# Computed minimum direct gap, volume per atom and formation energy of crystals that contain strontium

Here are 9 crystals that contain strontium with their minimum direct gap, volume per atom and formation energy, calculated with r2SCAN using the unnamed plane-wave code. Keep in mind that the mean atomic mass comes from the formula, not from the calculations.

| crystal | structure | minimum direct gap (eV) | volume per atom (Å³) | mean atomic mass (u) | formation energy (eV/atom) |
|---|---|---|---|---|---|
| SrSiO3 | cubic perovskite | 4.48 | 9.8 | 33 | -2.994 |
| SrTiO3 | I4/mcm | 2.31 | 11.9 | 37 | -3.459 |
| SrSc2ZrO6 | P4/mmm | 1.75 | 12.6 | 36 | -3.152 |
| SrSc2TiO6 | P4/mmm | 0.41 | 12.5 | 32 | -2.771 |
| SrZrAl2O6 | R32 | 4.00 | 10.2 | 33 | -3.292 |
| SrSnO3 | Pnma | 2.67 | 13.3 | 51 | -2.484 |
| SrSc2HfO6 | P4/mmm | 2.13 | 12.5 | 45 | -3.115 |
| Sr2MgCd3Bi2Sb2 | Cm | 0.39 | 31.5 | 120 | -0.643 |
| SrPbO3 | I4/mcm | 0.40 | 14.8 | 69 | -1.899 |

On the whole, the volume per atom falls as the minimum direct gap rises in this table. Against this, SrSnO3 has a larger minimum direct gap than SrSc2TiO6 (2.67 eV against 0.41 eV), while its volume per atom is larger: 13.3 Å³ against 12.5 Å³.

Of all the crystals here, SrSiO3 has the largest minimum direct gap (4.48 eV) and Sr2MgCd3Bi2Sb2 the smallest (0.39 eV). In the series SrSc2TiO6 0.41 eV, SrSc2ZrO6 1.75 eV, SrSc2HfO6 2.13 eV, only one element changes, moving down its group, and the minimum direct gap goes up every time.

Whether all of these crystals can be made is not something these calculations tell us. Some are known only on paper.